These 9 crystals that contain thallium are listed with their maximum zone-centre phonon frequency without LO shift, density, band gap and mean nearest-neighbour distance, which we calculated with PBE in Quantum ESPRESSO.

| crystal | max. phonon at Γ, no LO shift (cm⁻¹) | density (g/cm³) | band gap (eV) | mean nearest-neighbour distance (Å) |
|---|---|---|---|---|
| KTlCl2 (P-3m1) | 149.7 | 3.898 | 3.7 | 3.2077 |
| NaTlCl2 (R-3m) | 160.7 | 4.333 | 3.3 | 2.9875 |
| KTlI2 (P4/mmm) | 94.6 | 5.151 | 2.6 | 3.7321 |
| Tl5ICl4 (P4/mmm) | 158.2 | 6.012 | 2.2 | 3.2921 |
| Tl3SbTe3 (R3m) | 152.4 | 7.040 | 0.6 | 3.0659 |
| TlBi2 (P6/mmm) | 72.1 | 10.536 | 0.0 | 3.3551 |
| MnTlNi2 (Heusler) | 198.3 | 10.840 | 0.0 | 2.6562 |
| ScTlGe (half-Heusler) | 153.5 | 6.777 | 0.0 | 2.9480 |
| NaTl2 (P6/mmm) | 106.4 | 7.852 | 0.0 | 3.2820 |

Split the table: the 3 crystals that contain chlorine average 3.1 eV in band gap, the remaining ones 0.5 eV. Crystals with a higher density tend to have a smaller band gap, though not in every case. Compare Tl3SbTe3 and ScTlGe. The density of Tl3SbTe3 is higher (7.040 g/cm³ against 6.777 g/cm³), but its band gap is larger (0.6 eV against 0.0 eV).